# Density and band gap of crystals of space group P-4m2

The table lists the density and band gap of 9 crystals of space group P-4m2. The values were calculated with GFN1-xTB in tblite.

| crystal | density (g/cm³) | band gap (eV) |
|---|---|---|
| CuAgBr2 | 4.948 | 2.11 |
| SiC3 | 3.243 | 1.99 |
| CuAgCl2 | 4.223 | 1.75 |
| AlB3P4 | 2.692 | 1.10 |
| Zr3HfS8 | 4.660 | 0.69 |
| SiGe3 | 4.305 | 0.20 |
| VSi5C6 | 3.260 | 0.00 |
| ZrTiS4 | 3.978 | 0.00 |
| Si2GeC | 3.585 | 0.00 |

Knowing the density of a crystal in this table says little about its band gap. The density of CuAgBr2 is 4.948 g/cm³. This is the highest value in the table. The density of AlB3P4 is the lowest, at 2.692 g/cm³.